Crystals that contain nickel: calculated degree of spin polarisation near the Fermi level and Fermi velocity

This memo reports the degree of spin polarisation near the Fermi level and Fermi velocity of 9 crystals that contain nickel. All values were calculated with PBEsol using SIESTA.

```json
[
  {"crystal": "Fe2NiPt", "structure": "I4/mmm", "degree of spin polarisation (%)": 42.5, "mean Fermi velocity (×10⁵ m/s)": 4.5},
  {"crystal": "CoNiCu", "structure": "I4mm", "degree of spin polarisation (%)": 63.5, "mean Fermi velocity (×10⁵ m/s)": 3.3},
  {"crystal": "NiAgRh2", "structure": "I4/mmm", "degree of spin polarisation (%)": 3.0, "mean Fermi velocity (×10⁵ m/s)": 3.0},
  {"crystal": "Fe2NiPd", "structure": "P3m1", "degree of spin polarisation (%)": 63.8, "mean Fermi velocity (×10⁵ m/s)": 3.0},
  {"crystal": "NiPdPt", "structure": "P3m1", "degree of spin polarisation (%)": 59.2, "mean Fermi velocity (×10⁵ m/s)": 3.0},
  {"crystal": "FeCo2Ni", "structure": "Pmm2", "degree of spin polarisation (%)": 60.1, "mean Fermi velocity (×10⁵ m/s)": 2.6},
  {"crystal": "NiCu", "structure": "P4/nmm", "degree of spin polarisation (%)": 56.1, "mean Fermi velocity (×10⁵ m/s)": 2.6},
  {"crystal": "Ni3Pd", "structure": "Fm-3m", "degree of spin polarisation (%)": 62.2, "mean Fermi velocity (×10⁵ m/s)": 2.2},
  {"crystal": "Ni2NF", "structure": "R3m", "degree of spin polarisation (%)": 35.0, "mean Fermi velocity (×10⁵ m/s)": 1.8}
]
```

The Fermi velocity and the degree of spin polarisation near the Fermi level of these crystals do not appear to be related in any clear way. A mean degree of spin polarisation near the Fermi level of 61.7 % is obtained for the 3 crystals that contain palladium, against 43.4 % for all others. At 63.8 %, the degree of spin polarisation near the Fermi level of Fe2NiPd is the highest in this set. That of NiAgRh2, at 3.0 %, is the lowest.